Minimum direct gaps of crystals of space group P3m1 that contain phosphorus: calculated values

Calculations with PBEsol in FLEUR gave the minimum direct gaps of 9 crystals of space group P3m1 that contain phosphorus, which the table reports. The geometries had been relaxed with PBE before the present calculations. The mean atomic mass is taken from the formula, not calculated.

| crystal | minimum direct gap (eV) | mean atomic mass (u) |
|---|---|---|
| K2Sn2SbP | 0.2 | 78.06 |
| Ga3As2P | 0.5 | 65.00 |
| GaInP2 | 0.4 | 61.62 |
| AlIn2P3 | 1.0 | 58.26 |
| Al3SbAsP | 0.5 | 51.43 |
| AlGa5P6 | 1.3 | 46.79 |
| Al2GaAsP2 | 1.4 | 43.43 |
| Na3Li3P2 | 1.0 | 18.97 |
| B2PN | 0.9 | 16.65 |

Crystals with a higher mean atomic mass tend to have a smaller minimum direct gap. Compared with B2PN, AlGa5P6 has a higher mean atomic mass (46.79 u against 16.65 u) but a minimum direct gap that is larger (1.3 eV against 0.9 eV). This pair runs against the tendency. The mean minimum direct gap is 1.1 eV among the 4 crystals that contain aluminium and 0.6 eV among the others.